### Table of surface energy and mean nearest-neighbour distance for films that contain bismuth

Listed below are 16 films that contain bismuth with their surface energy and mean nearest-neighbour distance. The values were calculated in UPET 0.3.1 at the PET-OMAD-S level.

| crystal | crystal structure | film | surface energy (J/m²) | mean nearest-neighbour distance (Å) |
|---|---|---|---|---|
| ScBi(110) | rock salt | 8.4 Å | 0.98 | 2.92 |
| CuBi(11-20) | NiAs type | 8.7 Å | 0.69 | 2.62 |
| CuBiSeO(100) | P4/nmm | 5.8 Å | 0.61 | 2.28 |
| CaBi2(001) | Cmcm | 9.0 Å | 0.54 | 3.12 |
| CdBiBrO2(010) | P2_1/m | 6.3 Å | 0.51 | 2.22 |
| LiBi(110) | P4/mmm | 7.1 Å | 0.47 | 3.11 |
| Bi2SeO2(100) | I4/mmm | 3.9 Å | 0.43 | 2.26 |
| InBi(100) | P4/nmm | 7.3 Å | 0.42 | 3.22 |
| GaInBiAs(11-20) | R3m | 11.0 Å | 0.42 | 2.57 |
| TiAlBi2O6(11-20) | R-3 | 11.1 Å | 0.40 | 1.94 |
| SnBi(100) | I-4m2 | 9.3 Å | 0.36 | 3.09 |
| GaBi(110) | zinc blende | 11.2 Å | 0.35 | 2.73 |
| K5Ca2Bi3(100) | I4/mmm | 5.7 Å | 0.25 | 3.37 |
| BiSbTe4(010) | C2/m | 9.2 Å | 0.25 | 2.88 |
| BiSbTe2S(010) | Cm | 4.2 Å | 0.24 | 2.64 |
| ZnBi(010) | Pbca | 7.9 Å | 0.10 | 2.68 |

Within this table, no clear connection was found between the mean nearest-neighbour distance of a crystal and its surface energy. The highest surface energy in the table, 0.98 J/m², was found for ScBi(110). The lowest, 0.10 J/m², was found for ZnBi(010). A pair with nearly equal mean nearest-neighbour distance was CuBi(11-20), at 2.62 Å, and BiSbTe2S(010), at 2.64 Å. The surface energy was 0.69 J/m² for the first and 0.24 J/m² for the second.